## Calculated mean nearest-neighbour distance and density for crystals of space group P2_1

Here are 9 crystals of space group P2_1 with their mean nearest-neighbour distance and density. These values come from PET-OMat-S calculations run in UPET. The mean atomic mass is listed for reference. It is fixed by the composition, not computed.

```
crystal   mean nearest-neighbour distance (Å)  density (g/cm³)  mean atomic mass (u)
SiSn                                     2.57             5.01                    73
NiPtSiGe                                 2.42            10.21                    89
Ru2SiGe                                  2.42             9.01                    76
FePtSi2                                  2.39            10.08                    77
FePdSi2                                  2.36             7.27                    55
VCrSi2                                   2.36             5.19                    40
FeNiSiGe                                 2.34             7.53                    54
Co3NiSi4                                 2.32             6.59                    43
FeNiSi2                                  2.31             6.42                    43
```

There is a general tendency for the mean atomic mass to be higher when the density is higher, but it is a tendency, not a strict rule. Compare Co3NiSi4 with SiSn. Although Co3NiSi4 has the higher density, 6.59 g/cm³ against 5.01 g/cm³, its mean atomic mass of 43 u is lower than that of SiSn, 73 u. Why is SiSn less dense than Co3NiSi4 when its atoms are heavier? Each atom takes up more space, 24.34 Å³ against 10.96 Å³, and that more than makes up for the extra mass. If you sort by density, NiPtSiGe comes out on top with 10.21 g/cm³ and SiSn at the bottom with 5.01 g/cm³. Among the 3 crystals that contain germanium, the mean density is 8.92 g/cm³. The remaining crystals give 6.76 g/cm³.